Collected below are 12 point defects in crystals that contain tungsten and their distance to the site's neighbours and density of states near the Fermi level, each value the result of an HSE06 calculation in the unnamed plane-wave code.

| crystal | crystal structure | defect | mean distance to neighbours (Å) | DOS within 0.4 eV of the Fermi level (states/eV per atom) |
|---|---|---|---|---|
| WB3 | R-3m | 25% V | 2.28 | 0.1 |
| WSi2 | I4/mmm | Mg-doped, cell of 48 atoms | 2.66 | 0.2 |
| Nb2WSi3C6 | P3m1 | Ge-doped, cell of 48 atoms | 2.19 | 0.2 |
| WB2 | P6_3/mmc | 3.12% Ga | 1.91 | 0.2 |
| WN | WC type | 25% La | 2.43 | 0.2 |
| W | bcc | Pd-doped, cell of 32 atoms | 2.76 | 0.4 |
| W2B | I4/mcm | Nb-doped, cell of 24 atoms | 2.77 | 0.4 |
| W2C | P-31m | Ti-doped, cell of 27 atoms | 2.10 | 0.4 |
| Ta4Ru3W | I4/mmm | Zr-doped, cell of 32 atoms | 2.77 | 0.5 |
| Ni4W | I4/m | Pt-doped, cell of 30 atoms | 2.58 | 0.5 |
| Nb4WMo3 | P4/mmm | Ta-doped, cell of 32 atoms | 2.81 | 0.6 |
| Ta15W | Pm-3m | Nb-doped, cell of 32 atoms | 2.89 | 1.0 |

Looking at distance to the site's neighbours alone, Nb-doped Ta15W leads with 2.89 Å, and WB2 with 3.12% Ga trails with 1.91 Å. By and large, the larger the distance to the site's neighbours, the higher the density of states near the Fermi level. Mg-doped WSi2 and Ti-doped W2C go against this tendency. Mg-doped WSi2 has the larger distance to the site's neighbours (2.66 Å against 2.10 Å), yet its density of states near the Fermi level is lower than that of Ti-doped W2C: 0.2 states/eV per atom compared with 0.4 states/eV per atom.